# Surface energy and band gap, calculated for films with (11-20) faces

Using PBE in Quantum ESPRESSO, the surface energy and band gap were calculated for 7 films with (11-20) faces, and the results are tabulated below.

| crystal | crystal structure | film | surface energy (J/m²) | band gap (eV) |
|---|---|---|---|---|
| SrAuBi(11-20) | P6_3/mmc | 7.3 Å | 0.55 | 0.000 |
| CrAgS2(11-20) | R3m | 5.3 Å | 0.62 | 0.000 |
| FePd(11-20) | R-3m | 8.1 Å | 1.65 | 0.000 |
| AuPd(11-20) | R-3m | 10.1 Å | 1.28 | 0.000 |
| NiPt(11-20) | WC type | 8.2 Å | 1.89 | 0.000 |
| AlGaInAs3(11-20) | P3m1 | 6.2 Å | 0.57 | 0.452 |
| LuF3(11-20) | P-3m1 | 3.9 Å | 0.12 | 7.585 |

As a tendency, a larger band gap goes with a lower surface energy. For AlGaInAs3(11-20) and SrAuBi(11-20) the order is different: AlGaInAs3(11-20) has the larger band gap (0.452 eV versus 0.000 eV), while its surface energy (0.57 J/m²) is higher than that of SrAuBi(11-20) (0.55 J/m²). The surface energy of NiPt(11-20) is the highest in the table, at 1.89 J/m², and that of LuF3(11-20) the lowest, at 0.12 J/m².